Computed band gap, formation energy and volume per atom of crystals that contain oxygen

We calculated the band gap, formation energy and volume per atom of 10 crystals that contain oxygen with PBE in Quantum ESPRESSO 7.5, and the table collects the results.

| crystal | structure | band gap (eV) | formation energy (eV/atom) | volume per atom (Å³) |
|---|---|---|---|---|
| TiGe2SnO6 | R3m | 1.450 | -1.72 | 13.337 |
| ZnCd2SnO4 | Pmm2 | 0.838 | -1.11 | 16.308 |
| Sr2ScVO6 | I4/m | 1.452 | -2.95 | 12.422 |
| KIO3 | P1 | 2.772 | -0.89 | 18.690 |
| Ir3WO8 | Cmmm | 0.000 | -1.07 | 11.152 |
| TiSi3O8 | P3 | 4.231 | -2.84 | 17.914 |
| Ta2Cd2O7 | Fd-3m | 2.039 | -2.24 | 13.157 |
| HfIrRu2O8 | C2/m | 0.000 | -1.50 | 11.315 |
| Ba2Hf4SnPbO12 | Pmm2 | 3.268 | -2.94 | 14.788 |
| MgTiCu2O4 | C2/m | 0.863 | -1.98 | 11.671 |

KIO3 has the largest volume per atom in the table, 18.690 Å³, and Ir3WO8 the smallest, 11.152 Å³. Comparing any two crystals, the one with the larger volume per atom usually has the larger band gap too. ZnCd2SnO4 and Sr2ScVO6 go against this tendency: ZnCd2SnO4 has the larger volume per atom (16.308 Å³ against 12.422 Å³), yet its band gap, 0.838 eV, is smaller than that of Sr2ScVO6, 1.452 eV.

Measured band gaps are usually larger than those obtained with PBE. PBE usually gives volumes slightly larger than measured, and so densities slightly too low.